Listed below are the densities of states near the Fermi level of 8 crystals of three elements, as calculated with LDA using VASP 6.6.1. Structural relaxation was carried out with rev-vdW-DF2 before the calculations reported here. The mean atomic mass is given for reference and is derived from the chemical formula alone.

<table>
<tr><th>crystal</th><th>structure</th><th>mean atomic mass (u)</th><th>DOS within 0.2 eV of the Fermi level (states/eV per atom)</th></tr>
<tr><td>B2PN</td><td>P3m1</td><td>17</td><td>0.344</td></tr>
<tr><td>Al4SnC2</td><td>R3m</td><td>36</td><td>0.229</td></tr>
<tr><td>In4SnC2</td><td>R3m</td><td>86</td><td>0.299</td></tr>
<tr><td>B2AsN</td><td>P3m1</td><td>28</td><td>0.169</td></tr>
<tr><td>WBiF</td><td>P-6m2</td><td>137</td><td>1.260</td></tr>
<tr><td>WAsF</td><td>P-6m2</td><td>93</td><td>0.869</td></tr>
<tr><td>ZrMoTe4</td><td>P-6m2</td><td>116</td><td>0.346</td></tr>
<tr><td>B2SbN</td><td>P3m1</td><td>39</td><td>0.246</td></tr>
</table>

In general, a higher mean atomic mass is accompanied by a higher density of states near the Fermi level. This trend is not followed by Al4SnC2 and B2PN. For Al4SnC2, the mean atomic mass is 36 u and the density of states near the Fermi level is 0.229 states/eV per atom, while for B2PN they are 17 u and 0.344 states/eV per atom. Thus the mean atomic mass of Al4SnC2 is higher, but its density of states near the Fermi level is lower. The 3 crystals that contain boron have a mean density of states near the Fermi level of 0.253 states/eV per atom, whereas the mean for the remaining crystals is 0.601 states/eV per atom.